For 7 crystals that contain oxygen, the band gaps were computed at the PBE level with FLEUR MaX-R8.1. The table gives the results. All crystals entered the calculations in structures previously relaxed with PBE+D3(BJ). The mean atomic mass column is computed from the chemical formula alone.

```
crystal    structure  band gap (eV)  mean atomic mass (u)
CdCu2SnO4      P-3m1           0.00                 52.78
ZnAl2SnO6      P-3m1           0.00                 33.40
WMoS2O2        P-6m2           0.00                 62.65
SnPbO2        P4/nmm           0.55                 89.48
MgSn3O4         Amm2           0.92                 55.55
LaIO          P4/nmm           3.17                 93.94
HfO2       CdI2 type           4.52                 70.16
```

Crystals with a larger band gap mostly have a higher mean atomic mass as well. An exception appears between MgSn3O4 (band gap 0.92 eV, mean atomic mass 55.55 u) and WMoS2O2 (band gap 0.00 eV, mean atomic mass 62.65 u). The band gap is larger for MgSn3O4, but its mean atomic mass is lower. Crystals that contain tin (4 in the table) reach a mean band gap of 0.37 eV, compared with 2.56 eV for the rest.